We calculated the elastic constant C12, Young's modulus, transverse speed of sound and volume per atom of 6 crystals that contain barium with WC. The runs were done in SIESTA 5.4.2. The table shows the results.

```
crystal,C12 (GPa),Young's modulus (GPa),transverse speed of sound (km/s),volume per atom (Å³)
BaO (NiAs type),69,88,2.29,19.97
BaPbF6 (R-3m),39,56,1.88,15.82
BaZrO3 (cubic perovskite),79,250,4.02,14.71
BaSnO3 (cubic perovskite),75,242,3.75,14.35
BaNbO3 (cubic perovskite),100,262,3.90,13.64
BaTaO3 (cubic perovskite),101,266,3.41,13.55
```

The volume per atom is largest for BaO (19.97 Å³) and smallest for BaTaO3 (13.55 Å³). The volume per atom and the Young's modulus tend to move in opposite directions. A larger volume per atom mostly goes with a lower Young's modulus. Compare BaO and BaPbF6. BaO has a larger volume per atom, 19.97 Å³ against 15.82 Å³. Yet its Young's modulus is higher, 88 GPa against 56 GPa.